## Crystals of space group Fm-3m that contain gold compared by formation energy and Fermi velocity

The table below holds calculated values of formation energy and Fermi velocity for 7 crystals of space group Fm-3m that contain gold. All of them come from PBE runs in VASP 6.6.1.

```
crystal  formation energy (eV/atom)  mean Fermi velocity (×10⁵ m/s)
Ni3Au                         0.148                             2.2
Cu3Au                        -0.001                            10.8
Al3Au                        -0.021                             9.9
Ga3Au                        -0.042                            11.0
Zn3Au                        -0.081                            13.7
Li3Au                        -0.414                             7.2
LaAu3                        -0.675                             7.2
```

Across these crystals, the Fermi velocity does not follow the formation energy in any clear way. The formation energy peaks at 0.148 eV/atom for Ni3Au and bottoms out at -0.675 eV/atom for LaAu3.